Films that contain aluminium, with calculated ionisation energy and minimum direct gap

Each row of the table is one of 9 films that contain aluminium, and the columns give its ionisation energy and minimum direct gap. The numbers were calculated in VASP with PBEsol.

```
crystal             crystal structure                    film  ionisation energy (eV)  minimum direct gap (eV)
Sc2AlIn2N5(100)                     –  9 Å, Al at the surface                     4.6                      0.2
AlIn4As3P2(100)                    C2                  18.7 Å                     4.4                      0.9
Al3Ga2Sb4As(11-20)                R3m                   8.6 Å                     4.8                      1.1
AlGa2As3(010)                    Imm2                  18.1 Å                     5.1                      1.1
ScAlIn2As4(11-20)                P3m1                   8.4 Å                     5.2                      1.2
InAlN2(11-20)                     R3m                   6.6 Å                     5.3                      1.2
Al5As4P(100)                    I-4m2                   4.0 Å                     5.7                      2.0
GaAlN2(11-20)                       –  8 Å, Ga at the surface                     5.8                      2.1
Li3Al3Cl2F10(110)                   –  9 Å, Cl at the surface                     8.2                      5.3
```

The ionisation energy ranges from 4.4 eV for AlIn4As3P2(100) to 8.2 eV for Li3Al3Cl2F10(110). As a rule, the ionisation energy is higher where the minimum direct gap is larger. This is a tendency, not a strict law. Compare AlIn4As3P2(100) with Sc2AlIn2N5(100). Although AlIn4As3P2(100) has the larger minimum direct gap (0.9 eV, against 0.2 eV), its ionisation energy of 4.4 eV is lower than the 4.6 eV of Sc2AlIn2N5(100). Of the crystals in the table, 4 contain indium. Their ionisation energy averages 4.9 eV, while the other crystals average 5.9 eV.